**Table of mean nearest-neighbour distance, density and lattice thermal conductivity at 300 K for crystals of space group R3m**

The table covers 6 crystals of space group R3m. Their mean nearest-neighbour distance, density and lattice thermal conductivity at 300 K were not measured but calculated, using PET-OMAD-S as implemented in UPET 0.3.1. The mean atomic mass was worked out from the formula and was not part of the computed results.

| crystal | mean nearest-neighbour distance (Å) | density (g/cm³) | lattice thermal conductivity at 300 K (W/(m K)) | mean atomic mass (u) |
|---|---|---|---|---|
| Si3Ge | 2.362 | 3.162 | 62.17 | 39.2 |
| ZnBeSe2 | 2.277 | 4.921 | 22.61 | 58.1 |
| Ga2In5As7 | 2.563 | 5.498 | 11.32 | 88.4 |
| GeTe | 2.836 | 6.368 | 5.97 | 100.1 |
| AlGa2In2Sb5 | 2.686 | 5.375 | 9.27 | 100.5 |
| AlIn4Sb5 | 2.771 | 5.436 | 8.96 | 109.5 |

Of all entries, GeTe had the highest density, at 6.368 g/cm³, and Si3Ge the lowest, at 3.162 g/cm³. In most pairs of crystals, the one with the higher lattice thermal conductivity at 300 K had the lower density. An example that did not follow was Ga2In5As7 against AlGa2In2Sb5. The lattice thermal conductivity at 300 K was 11.32 W/(m K) for Ga2In5As7 and 9.27 W/(m K) for AlGa2In2Sb5, yet the density of Ga2In5As7 (5.498 g/cm³) was higher than that of AlGa2In2Sb5 (5.375 g/cm³).